So what's in the table: 12 crystals of three elements, with volume per atom and product of resistivity and mean free path for each, worked out using PBEsol in the unnamed plane-wave code.

| crystal | structure | volume per atom (Å³) | resistivity × mean free path (×10⁻¹⁶ Ω m²) |
|---|---|---|---|
| LaAl2Ga2 | P-3m1 | 22.3 | 14.869 |
| TiNbGe | P3m1 | 17.0 | 14.536 |
| VMoN | Imma | 11.0 | 14.206 |
| TaSiC2 | R-3m | 9.7 | 10.571 |
| TiNbC2 | P4/mmm | 10.5 | 9.616 |
| InCu4Ag | F-43m | 13.8 | 9.201 |
| Al2CuRh | P3m1 | 13.9 | 8.619 |
| Al2NiPt | P4/mmm | 13.0 | 8.276 |
| Zr2VN3 | I4/mmm | 10.9 | 8.155 |
| Zn2CuAg | P4/mmm | 13.7 | 8.052 |
| AlCu2Pt | Heusler | 13.0 | 7.415 |
| NiCu2Pt | P4/mmm | 12.1 | 6.563 |

Between product of resistivity and mean free path and volume per atom there's no clear relation in this table. The range of volume per atom runs from 9.7 Å³ for TaSiC2 up to 22.3 Å³ for LaAl2Ga2.